# Calculated formation energy and band gap of crystals of space group Pm that contain selenium

Using GPAW 26.7.0 at the PBEsol level, we obtain the formation energy and band gap for 10 crystals of space group Pm that contain selenium. The table below summarizes them. The mean atomic mass does not come from the calculations. It follows directly from the formula.

| crystal | mean atomic mass (u) | formation energy (eV/atom) | band gap (eV) |
|---|---|---|---|
| Ge2BiSb3Se8 | 96.5 | -0.08 | 0.0 |
| ZnHg3Te2Se2 | 135.0 | -0.24 | 0.0 |
| ZnHg3TeSe2S | 123.1 | -0.27 | 0.0 |
| CdCu4HgSi2Se8 | 78.4 | -0.32 | 0.2 |
| KInH2Se2 | 52.3 | -0.35 | 0.0 |
| ZnCdCu4Si2Se8 | 70.0 | -0.37 | 0.4 |
| Zn2Cd2Hg2Se3S3 | 90.8 | -0.49 | 0.2 |
| Mg2ZnHgTe3Se | 97.0 | -0.56 | 0.3 |
| MgZn7Se8 | 69.6 | -0.73 | 1.4 |
| Mg3CdHgSe4S | 73.4 | -0.91 | 0.7 |

As a rule, though not without exception, the crystals with the larger band gap show the lower formation energy. Compare CdCu4HgSi2Se8 with KInH2Se2. The band gap of CdCu4HgSi2Se8 is larger (0.2 eV against 0.0 eV), while its formation energy is higher (-0.32 eV/atom against -0.35 eV/atom).